For 6 crystals of space group P2/c that contain oxygen, the longitudinal speed of sound, lattice parameter c and lattice parameter b were calculated with SevenNet-l3i5 using SevenNet 0.13.0 and are given below.

```
crystal    longitudinal speed of sound (km/s)   c (Å)  b (Å)
SnSiO3                                   5.19  5.4715  4.844
GaInAg2O4                                4.86  5.4984  6.410
YNbO4                                    6.38  5.3755  5.509
NbGaO4                                   6.88  5.0220  5.661
NbAlO4                                   7.64  4.9274  5.527
AlGaCu2O4                                6.59  5.0908  5.895
```

The crystal that ranks first in longitudinal speed of sound ranks last in lattice parameter c, and this reversal holds throughout the table. The longitudinal speed of sound ranges from 4.86 km/s for GaInAg2O4 to 7.64 km/s for NbAlO4. Crystals that contain niobium, 3 in this table, reach a mean longitudinal speed of sound of 6.97 km/s. The remaining crystals have a mean of 5.55 km/s.